## Computed values for phosphorus-doped crystals that contain sulfur: change in volume per atom and distance to the site's neighbours

This table covers 15 phosphorus-doped crystals that contain sulfur. For each, the change in volume per atom and distance to the site's neighbours were computed with GFN1-xTB. Tblite was used.

| crystal | crystal structure | defect | change in volume (%) | mean distance to neighbours (Å) |
|---|---|---|---|---|
| Nb3S4 | P6_3/m | P-doped, cell of 28 atoms | -0.36 | 2.58 |
| ZrSeS | Imma | P-doped, cell of 24 atoms | -1.12 | 2.56 |
| MoS2 | P6_3/mmc | P-doped, +1.5% biaxial strain in the (0001) plane, cell of 24 atoms | -1.24 | 2.54 |
| TaMo3S8 | P-6m2 | P-doped, cell of 36 atoms | -1.03 | 2.53 |
| MoSeS | P6_3mc | P-doped, +1.5% biaxial strain in the (0001) plane, cell of 24 atoms | -1.19 | 2.51 |
| WMoSe2S2 | P3m1 | P-doped, cell of 48 atoms | -0.72 | 2.50 |
| W3MoSe4S4 | P-6m2 | P-doped, cell of 36 atoms | -0.92 | 2.50 |
| W3MoSe2S6 | Pm | P-doped, cell of 24 atoms | -1.81 | 2.49 |
| W4TeS7 | P3m1 | P-doped, cell of 36 atoms | -0.64 | 2.48 |
| WSeS | P-6m2 | P-doped, cell of 24 atoms | -1.80 | 2.46 |
| W4SeS7 | P3m1 | P-doped, cell of 48 atoms | -0.80 | 2.46 |
| W2Se3S | P3m1 | P-doped, cell of 24 atoms | -1.42 | 2.46 |
| WS2 | P6_3/mmc | P-doped, cell of 24 atoms | -1.50 | 2.45 |
| TiNbS4 | Cmmm | P-doped, cell of 24 atoms | -0.32 | 2.42 |
| PtS | P4_2/mmc | P-doped, −1% biaxial strain in the (001) plane, cell of 32 atoms | 0.39 | 2.31 |

The change in volume per atom ranges from -1.81 % for P-doped W3MoSe2S6 to 0.39 % for P-doped PtS. No clear tendency links the change in volume per atom to the distance to the site's neighbours in these data.